We ran PBEsol calculations in Quantum ESPRESSO for 14 hydrogen-doped crystals and report their distance to the site's neighbours, change in volume per atom and maximum gap near the Fermi level in the following table.

```
crystal,crystal structure,defect,mean distance to neighbours (Å),change in volume (%),max. gap near the Fermi level (eV)
Rb2SiF6,Fm-3m,"H-doped, cell of 36 atoms",1.539,-0.2,6.0
ZrO2,P2_1/c,"H-doped, cell of 24 atoms",2.131,-0.1,3.7
SiO2,P3_121,"H-doped, cell of 27 atoms",1.865,4.6,2.9
SrSnF4,R-3m,"H-doped, cell of 24 atoms",2.445,-0.1,2.7
Nb2O5,Pbam,"H-doped, cell of 28 atoms",2.002,-0.3,2.5
In2Ge2O7,C2/m,"H-doped, cell of 33 atoms",1.582,0.9,2.3
SiBi12O20,I23,"H-doped, cell of 33 atoms",2.226,-0.7,2.1
KLaTi2O6,Pmm2,"H-doped, cell of 40 atoms",2.022,0.0,2.0
ZnIn4CdO8,F-43m,"H-doped, cell of 28 atoms",2.375,1.7,1.6
MgZn2O3,P3m1,"H-doped, cell of 24 atoms",2.070,1.8,1.5
WO3,ReO3 type,"H-doped, cell of 32 atoms",1.928,-0.4,0.6
CrBO3,R-3c,"H-doped, cell of 40 atoms",1.280,0.9,0.6
Na2Mn3O7,P-1,"H-doped, cell of 24 atoms",2.011,0.2,0.4
Ag2O,Pn-3m,"H-doped, cell of 24 atoms",1.862,-6.3,0.4
```

H-doped SiO2 has the largest change in volume per atom in the table, 4.6 %, and H-doped Ag2O the smallest, -6.3 %. No clear tendency links the change in volume per atom to the maximum gap near the Fermi level in this table.